**Aluminium-doped crystals: distance to the site's neighbours and substitution energy**

This table covers 12 aluminium-doped crystals. The distance to the site's neighbours and substitution energy shown for each were calculated with r2SCAN, with VASP 6.6.1 as the code.

```
crystal   crystal structure                      defect  mean distance to neighbours (Å)  substitution energy (eV)
Hf2Ge                I4/mcm  Al-doped, cell of 24 atoms                             2.79                     1.006
Si7Ge                 I-42m  Al-doped, cell of 32 atoms                             2.44                     0.927
SiGe3                  P3m1  Al-doped, cell of 36 atoms                             2.45                     0.445
GaIn3Br3              Pm-3m  Al-doped, cell of 28 atoms                             2.97                     0.338
Si7Sn                  Amm2  Al-doped, cell of 32 atoms                             2.41                     0.154
Si7C                     R3  Al-doped, cell of 32 atoms                             2.45                    -0.219
In2Pt          antifluorite  Al-doped, cell of 24 atoms                             2.66                    -0.247
Ge3As4                I-43d  Al-doped, cell of 28 atoms                             2.49                    -0.551
SnS2                  I-42d  Al-doped, cell of 30 atoms                             2.25                    -0.561
Nb2Cd3P4              P-43m  Al-doped, cell of 36 atoms                             2.39                    -1.008
SiGeSnN4               Imma  Al-doped, cell of 28 atoms                             2.01                    -1.395
Si3C                    R3m  Al-doped, cell of 28 atoms                             2.15                    -1.501
```

The highest substitution energy in the table belongs to Al-doped Hf2Ge (1.006 eV), and the lowest to Al-doped Si3C (-1.501 eV). As a rule of thumb for this table, the larger the distance to the site's neighbours, the higher the substitution energy, although the trend is not strict. The trend does not hold for Al-doped In2Pt and Al-doped Si7Ge. The distance to the site's neighbours is 2.66 Å for Al-doped In2Pt and 2.44 Å for Al-doped Si7Ge, while the substitution energy is -0.247 eV for Al-doped In2Pt, which is lower than the 0.927 eV of Al-doped Si7Ge. Defect energies are given for neutral defects, with atoms exchanged with the pure elements.